Calculated minimum direct gaps for crystals that contain aluminium

This table covers 10 crystals that contain aluminium. Its columns give the minimum direct gaps. The numbers come from PBE+D3(BJ) calculations run in Quantum ESPRESSO 7.5. The structures used here were not relaxed with the same method. They were relaxed beforehand with PBE. The average atomic mass is given for reference. It follows from the formula of each crystal.

```
crystal            minimum direct gap (eV)  mean atomic mass (u)
Al5SbAs2P2 (R3m)                       0.6                  46.8
GaAlAs2 (R3m)                          0.7                  61.6
Al4Sb2AsP (Pm)                         0.8                  57.2
AlCuTe2 (I-42d)                        1.0                  86.4
Al2InP3 (Pmm2)                         1.6                  43.6
Al2GaInO6 (P-6m2)                      1.9                  33.5
AlB2N3 (I-4m2)                         3.6                  15.1
LuAlO3 (Cm)                            3.9                  50.0
AlB2N3 (Cmc2_1)                        4.3                  15.1
AlPO4 (P2_1)                           5.4                  20.3
```

There is a tendency in the table. Crystals with a larger minimum direct gap generally show a lower mean atomic mass. It holds for most crystals, but not necessarily for all. Here is one exception. The minimum direct gap of AlCuTe2 is 1.0 eV, and that of Al5SbAs2P2 is 0.6 eV. So AlCuTe2 has the larger minimum direct gap. But the mean atomic mass of AlCuTe2 is higher: 86.4 u, compared with 46.8 u for Al5SbAs2P2.

The same kind of exception appears with LuAlO3 and Al2InP3. With 3.9 eV, LuAlO3 has the larger minimum direct gap of the two, since Al2InP3 has 1.6 eV. Its mean atomic mass, however, is higher. It is 50.0 u for LuAlO3 and 43.6 u for Al2InP3. Which crystal has the largest minimum direct gap? The answer is AlPO4, with 5.4 eV. The smallest minimum direct gap is found for Al5SbAs2P2, with 0.6 eV. Now split the table into two groups. 3 crystals contain arsenic. Their mean minimum direct gap is 0.7 eV. The remaining crystals have a mean minimum direct gap of 3.1 eV.